**On the elastic constant C12, density and electronic permittivity of crystals of space group P-6m2**

The following table gathers calculated elastic constant C12, density and electronic permittivity for 7 crystals of space group P-6m2. The calculations were performed in VASP at the PBEsol level. Unlike the other columns, the mean atomic mass is fixed by the formula alone and was not calculated.

```
crystal       C12 (GPa)  density (g/cm³)  electronic relative permittivity  mean atomic mass (u)
LaScO3            103.9            4.210                             4.006                 46.37
Na3BrCl2           17.3            2.591                             2.694                 36.63
CsRbMg2I3Br3       10.1            4.070                             3.412                 88.74
GaInBi2O6         126.9            8.082                             5.978                 69.85
Ba3Te2Se           23.6            5.161                             6.074                124.36
LuGaIn2O6         162.8            7.390                             4.737                 57.03
Lu2GaInO6         140.4            8.300                             4.247                 63.05
```

Of the crystals in the table, LuGaIn2O6 has the highest elastic constant C12, at 162.8 GPa, and CsRbMg2I3Br3 the lowest, at 10.1 GPa. The density and the elastic constant C12 broadly rise together: where the one is higher, the other is usually higher as well. Compare CsRbMg2I3Br3 with Na3BrCl2. With 4.070 g/cm³ against 2.591 g/cm³, CsRbMg2I3Br3 has a higher density, yet its elastic constant C12 of 10.1 GPa is lower than the 17.3 GPa of Na3BrCl2. Averaged over the 4 crystals that contain oxygen, the elastic constant C12 is 133.5 GPa, compared with 17.0 GPa for the others.